The rows hold 6 films that contain palladium. Their surface energy and work function are calculated values, obtained with rev-vdW-DF2 in CP2K.

```
crystal	crystal structure	film	surface energy (J/m²)	work function (eV)
PdPtSi2(100)	Pmn2_1	3.5 Å	1.4	5.023
HfPdBi(110)	I4mm	14.3 Å	1.2	4.165
PdSn(010)	Pnma	7.9 Å	1.1	4.457
BaPdAs(11-20)	P-6m2	6.5 Å	0.9	3.278
PdTeSe(11-20)	P3m1	5.9 Å	0.8	5.194
PdTe(10-10)	NiAs type	10.8 Å	0.7	4.919
```

The highest surface energy belongs to PdPtSi2(100) (1.4 J/m²), and the lowest surface energy to PdTe(10-10) (0.7 J/m²). No clear link between work function and surface energy appears here.